## Calculated surface energy and mean nearest-neighbour distance for films with (11-20) faces that contain fluorine

The table below gives the surface energy and mean nearest-neighbour distance of 15 films with (11-20) faces that contain fluorine, calculated with PBEsol in Quantum ESPRESSO.

| crystal | crystal structure | film | surface energy (J/m²) | mean nearest-neighbour distance (Å) |
|---|---|---|---|---|
| BaSrI2F2(11-20) | R-3m | 4.3 Å | 0.14 | 2.801 |
| LaSeF(11-20) | P6_3/mmc | 4.2 Å | 0.56 | 2.523 |
| SrClF(11-20) | P6_3/mmc | 4.1 Å | 0.43 | 2.505 |
| Ag2F(11-20) | CdI2 type | 7.4 Å | 0.81 | 2.415 |
| LaOF(11-20) | R-3m | 6.0 Å | 0.92 | 2.381 |
| Ba2CaF6(11-20) | P-3m1 | 4.2 Å | 0.36 | 2.359 |
| SrCaF4(11-20) | R-3m | 7.9 Å | 0.56 | 2.313 |
| Cd2NF(11-20) | R-3m | 6.9 Å | 0.97 | 2.253 |
| KYF4(11-20) | R-3m | 4.0 Å | 0.30 | 2.207 |
| CsRbSnF6(11-20) | P3m1 | 12.4 Å | 0.25 | 2.182 |
| Sc3C2F(11-20) | P-3m1 | 8.3 Å | 2.23 | 2.157 |
| CsNbF6(11-20) | R-3 | 12.0 Å | 0.07 | 2.047 |
| CsBrF6(11-20) | R-3 | 11.9 Å | 0.06 | 2.037 |
| RhF3(11-20) | R-3c | 12.2 Å | 1.23 | 1.950 |
| MgZnNF(11-20) | P-6m2 | 3.5 Å | 0.47 | 1.907 |

The mean nearest-neighbour distance does not follow the surface energy in any clear way across this set.